## Properties of crystals that contain nickel: mean nearest-neighbour distance, density and density of states near the Fermi level

Using VASP 6.6.1, the mean nearest-neighbour distance, density and density of states near the Fermi level of 7 crystals that contain nickel were calculated with OFR2. The results are tabulated below.

```
crystal     structure  mean nearest-neighbour distance (Å)  density (g/cm³)  DOS within 0.2 eV of the Fermi level (states/eV per atom)
NiSi             Pnma                                 2.26              6.1                                                      0.276
CoNiPtSi6        P3m1                                 2.31              6.5                                                      0.175
V3Ni            Pm-3n                                 2.38              7.1                                                      1.429
NiTeSe           P3m1                                 2.46              7.4                                                      0.470
Ni3Sn      Cu3Au type                                 2.60              9.8                                                      0.685
BaNiIr2           R3m                                 2.60             10.9                                                      1.029
NiAuSn4        P4/mmm                                 2.75              9.1                                                      0.397
```

NiAuSn4 shows the largest mean nearest-neighbour distance of the table and NiSi the smallest. In general, the density is higher where the mean nearest-neighbour distance is larger. An exception is seen for NiAuSn4 and BaNiIr2: NiAuSn4 has the larger mean nearest-neighbour distance of the two (2.75 Å against 2.60 Å), yet its density is lower (9.1 g/cm³ against 10.9 g/cm³).